This table collects the mean nearest-neighbour distances of 7 crystals of space group P4/nmm. The values come from PET-OMAD-S calculations carried out in UPET 0.3.1. Unlike the other columns, the mean atomic mass requires no calculation, only the formula.

| crystal | mean atomic mass (u) | mean nearest-neighbour distance (Å) |
|---|---|---|
| PbBrCl | 108 | 2.90 |
| TaRuN | 99 | 2.13 |
| HfGeTe | 126 | 2.83 |
| LaRh2As2 | 99 | 2.62 |
| Sc4AlGaN6 | 30 | 2.12 |
| ZrSiS | 50 | 2.59 |
| PdSiGe | 69 | 2.52 |

Where the mean nearest-neighbour distance is larger, the mean atomic mass is mostly higher too. An exception is ZrSiS. With a larger mean nearest-neighbour distance than TaRuN (2.59 Å and 2.13 Å), it has the lower mean atomic mass (50 u and 99 u). With almost equal mean nearest-neighbour distances, 2.62 Å for LaRh2As2 and 2.59 Å for ZrSiS, the two crystals still differ markedly in mean atomic mass: 99 u against 50 u.